## Shear modulus, Poisson's ratio, elastic constant C12 and effective electron mass in a set of crystals that contain barium

This entry holds the shear modulus, Poisson's ratio, elastic constant C12 and effective electron mass of 8 crystals that contain barium, as calculated with PBEsol in CP2K.

```
crystal                    shear modulus (GPa)  Poisson's ratio  C12 (GPa)  electron mass (mₑ)
BaHgF4 (R-3m)                             7.52             0.45      76.47                 0.5
BaCdF4 (R-3m)                            14.80             0.41      75.31                 0.5
Ba2HfSe2S2 (I4/mmm)                      30.58             0.27      31.60                 0.2
KBaNbPbO6 (F-43m)                        82.09             0.24      64.35                 0.3
BaZrO3 (cubic perovskite)               100.28             0.24      81.43                 0.5
BaSr2CaSb2O (I4mm)                       23.41             0.24      21.04                 0.2
Ba2NbGaO6 (P4/mmm)                       99.78             0.23      99.53                 0.4
BaSr3Sb2O (I4mm)                         25.67             0.23      23.34                 0.1
```

The elastic constant C12 is highest for Ba2NbGaO6, with 99.53 GPa, and lowest for BaSr2CaSb2O, with 21.04 GPa. In most pairs of crystals, the one with the larger effective electron mass also has the higher elastic constant C12. Compare BaHgF4 and Ba2NbGaO6: effective electron mass 0.5 mₑ and 0.4 mₑ, elastic constant C12 76.47 GPa and 99.53 GPa. Here the crystal with the larger effective electron mass has the lower elastic constant C12, against the trend.